### Computed values of formation energy and mean nearest-neighbour distance for crystals that contain phosphorus

The table lists the formation energy and mean nearest-neighbour distance of 17 crystals that contain phosphorus, calculated with LDA in SIESTA 5.4.2.

<table>
<tr><th>crystal</th><th>structure</th><th>formation energy (eV/atom)</th><th>mean nearest-neighbour distance (Å)</th></tr>
<tr><td>TaPO4</td><td>Cmmm</td><td>-2.519</td><td>1.757</td></tr>
<tr><td>Al2PN</td><td>Cm</td><td>-1.045</td><td>2.006</td></tr>
<tr><td>AlBP2</td><td>P-4m2</td><td>-0.290</td><td>2.107</td></tr>
<tr><td>Ta3Nb3PN5</td><td>C2</td><td>-1.474</td><td>2.190</td></tr>
<tr><td>Ga6As4PN</td><td>Cm</td><td>-0.303</td><td>2.254</td></tr>
<tr><td>Al4AsP3</td><td>P3m1</td><td>-0.575</td><td>2.372</td></tr>
<tr><td>Ga4InAs2P3</td><td>R3m</td><td>-0.316</td><td>2.380</td></tr>
<tr><td>AlGa4Sb2P3</td><td>Cm</td><td>-0.281</td><td>2.401</td></tr>
<tr><td>Al3Ga3SbAs3P2</td><td>Cm</td><td>-0.381</td><td>2.410</td></tr>
<tr><td>GaInAsP</td><td>Pmc2_1</td><td>-0.271</td><td>2.417</td></tr>
<tr><td>Pt2P</td><td>antifluorite</td><td>-0.233</td><td>2.453</td></tr>
<tr><td>NbPCl</td><td>R3m</td><td>-0.830</td><td>2.477</td></tr>
<tr><td>Ga2In3As3P2</td><td>R3m</td><td>-0.251</td><td>2.477</td></tr>
<tr><td>Ga4Sb2AsP</td><td>P3m1</td><td>-0.171</td><td>2.478</td></tr>
<tr><td>CdSnAsP</td><td>R3m</td><td>-0.029</td><td>2.524</td></tr>
<tr><td>Cd2PI</td><td>P3m1</td><td>-0.282</td><td>2.569</td></tr>
<tr><td>In3SbP2</td><td>P3m1</td><td>-0.111</td><td>2.574</td></tr>
</table>

- A higher formation energy tends to accompany a larger mean nearest-neighbour distance, though not in every case.
- Although AlBP2 has a higher formation energy than NbPCl (-0.290 eV/atom and -0.830 eV/atom), its mean nearest-neighbour distance of 2.107 Å is smaller than the 2.477 Å of NbPCl.
- CdSnAsP has the highest formation energy in the table, -0.029 eV/atom. The lowest value, -2.519 eV/atom, belongs to TaPO4.

It cannot be inferred from these calculations that all of the crystals are obtainable in practice, and some have so far been proposed only theoretically.